The following table gives calculated volume per atom, maximum zone-centre phonon frequency without LO shift, formation energy and minimum optical phonon frequency for 8 crystals of space group Cm. The calculations used MACE-MPA-0 and were carried out in MACE.

```
crystal     volume per atom (Å³)  max. phonon at Γ, no LO shift (cm⁻¹)  formation energy (eV/atom)  min. optical phonon at Γ (cm⁻¹)
CoNi3Pt2                    12.8                                 254.1                      −0.035                               95
W2MoSi5Ge                   13.8                                 387.2                      −0.336                              134
Al2Ga3AsP4                  21.3                                 418.8                      −0.493                               80
Zn3HgTeS3                   23.9                                 274.8                      −0.505                               30
GaCd2CuSe4                  26.4                                 212.0                      −0.514                               36
ZnSn5O6                     19.4                                 515.6                      −1.376                               39
Zr2Hf4C3N3                  12.2                                 614.2                      −1.443                               92
Y2Sc3Al3N8                  11.6                                 680.0                      −1.450                             −226
```

The highest formation energy in the table belongs to CoNi3Pt2, and the lowest formation energy belongs to Y2Sc3Al3N8. The table shows an inverse tendency between maximum zone-centre phonon frequency without LO shift and formation energy. A higher maximum zone-centre phonon frequency without LO shift mostly comes with a lower formation energy. When W2MoSi5Ge and GaCd2CuSe4 are compared, the tendency is reversed: W2MoSi5Ge has the higher maximum zone-centre phonon frequency without LO shift, 387.2 cm⁻¹ against 212.0 cm⁻¹, yet its formation energy is higher, −0.336 eV/atom against −0.514 eV/atom. In the phonon table, a negative frequency stands for an imaginary one. When such a value appears, the structure is not stable in the form given and should not be treated as a stable result.